For 15 films that contain zirconium, the table gives the mean nearest-neighbour distance and density of states near the Fermi level as calculated with PBEsol in Quantum ESPRESSO.

| crystal | crystal structure | film | mean nearest-neighbour distance (Å) | DOS within 0.2 eV of the Fermi level (states/eV per atom) |
|---|---|---|---|---|
| Zr5CN4(100) | C2/m | 14.0 Å | 2.1999 | 0.32 |
| ZrTiSi2(010) | Pmn2_1 | 13.4 Å | 2.5014 | 0.56 |
| Sc2Zr3(0001) | – | 13 Å, Sc at the surface | 3.0912 | 1.24 |
| ZrTiN2(010) | Pmmn | 6.6 Å | 2.1146 | 0.38 |
| ZrMoN2(11-20) | P-6m2 | 8.8 Å | 2.1050 | 0.49 |
| Zr2HfN3(010) | Immm | 4.5 Å | 2.2044 | 0.39 |
| ZrV2Pt2Si(110) | – | 8 Å, Zr at the surface | 2.4829 | 0.67 |
| Zr3AsN2(10-10) | – | 8 Å, As at the surface | 2.3420 | 0.49 |
| ZrMoP2(010) | Imm2 | 6.8 Å | 2.4855 | 0.66 |
| ZrNbCN(11-20) | R3m | 8.0 Å | 2.1189 | 0.42 |
| ZrPtSi2(100) | Pmn2_1 | 6.1 Å | 2.5333 | 0.50 |
| Zr3CN2(10-10) | P-3m1 | 11.3 Å | 2.1780 | 0.33 |
| ZrAg(110) | P4/nmm | 4.9 Å | 2.8087 | 1.10 |
| Zr5Te4(110) | I4/m | 15.2 Å | 2.9022 | 0.57 |
| Zr4AuP(101) | P4/mcc | 4.1 Å | 2.6539 | 1.05 |

The mean nearest-neighbour distance ranges from 2.1050 Å for ZrMoN2(11-20) to 3.0912 Å for Sc2Zr3(0001). Where the mean nearest-neighbour distance is larger, the density of states near the Fermi level tends to be higher too.

The tendency fails for Zr5CN4(100) against ZrMoN2(11-20): the mean nearest-neighbour distance of Zr5CN4(100) is larger (2.1999 Å versus 2.1050 Å), and still its density of states near the Fermi level is lower (0.32 states/eV per atom versus 0.49 states/eV per atom). We find a further counterexample in ZrPtSi2(100) and ZrV2Pt2Si(110). The mean nearest-neighbour distance of ZrPtSi2(100) is larger (2.5333 Å compared with 2.4829 Å), but the density of states near the Fermi level of ZrPtSi2(100) is lower than that of ZrV2Pt2Si(110), at 0.50 states/eV per atom against 0.67 states/eV per atom.